Density of states near the Fermi level and change in volume per atom of point defects in crystals that contain oxygen

Listed are 10 point defects in crystals that contain oxygen with their density of states near the Fermi level and change in volume per atom, as calculated with r2SCAN in VASP 6.6.1.

| crystal | crystal structure | defect | DOS within 0.4 eV of the Fermi level (states/eV per atom) | change in volume (%) |
|---|---|---|---|---|
| CuO | P4_2/mmc | 12.5% N | 0.5 | −0.745 |
| AgO | P4_2/mmc | 12.5% N | 0.4 | −1.014 |
| HfTeO | P3m1 | 11.1% N | 0.1 | 1.951 |
| Ba2HfRuO6 | P4/mmm | 8.33% F | 0.2 | 1.480 |
| Sr3NbAl2O9 | P-3m1 | 16.7% La | 0.3 | −0.045 |
| BaRuO3 | P6_3/mmc | Cl-doped, cell of 30 atoms | 0.7 | 3.371 |
| ZrTiNO | R3m | 25% Nb | 0.4 | 1.791 |
| IrO2 | P4_2/mnm | Ca-doped, cell of 24 atoms | 0.5 | 3.683 |
| Na3InO2 | Pmmm | Cd-doped, cell of 24 atoms | 0.2 | 0.401 |
| CaRhO3 | Cmcm | 8.33% N | 0.4 | −0.056 |

Of the crystals listed, Cl-doped BaRuO3 has the highest density of states near the Fermi level (0.7 states/eV per atom) and HfTeO with 11.1% N the lowest density of states near the Fermi level (0.1 states/eV per atom). In this set, the change in volume per atom does not follow the density of states near the Fermi level in any clear way.